**Screening of single layers by electron affinity, band gap and ionisation energy**

Here are 7 single layers with their electron affinity, band gap and ionisation energy. Every value was computed with HSE06, and the runs were done in VASP. We took structures that had already been relaxed with PBE.

```
crystal     electron affinity (eV)  band gap (eV)  ionisation energy (eV)
FePTe3                        4.65            1.2                    5.80
ZnO                           3.02            2.2                    5.23
PtSn2S6                       4.61            2.4                    7.03
SrCdBr4                       3.80            4.4                    8.20
CaCdBr4                       3.69            4.6                    8.27
MgCdBr4                       3.46            4.6                    8.07
MgZnCd2Cl8                    3.33            5.6                    8.90
```

Sorting the table by ionisation energy shows that the band gap mostly increases along with it, in the sense that a higher ionisation energy tends to go with a larger band gap. An exception to this trend shows up with FePTe3 and ZnO. Although FePTe3 has the higher ionisation energy of the two (5.80 eV against 5.23 eV), its band gap is smaller, at 1.2 eV against 2.2 eV. Among these crystals, MgZnCd2Cl8 has the highest ionisation energy, at 8.90 eV, while ZnO has the lowest ionisation energy, at 5.23 eV. Splitting the table helps here: crystals that contain cadmium (4 of them) average 8.36 eV in ionisation energy, the remaining ones 6.02 eV.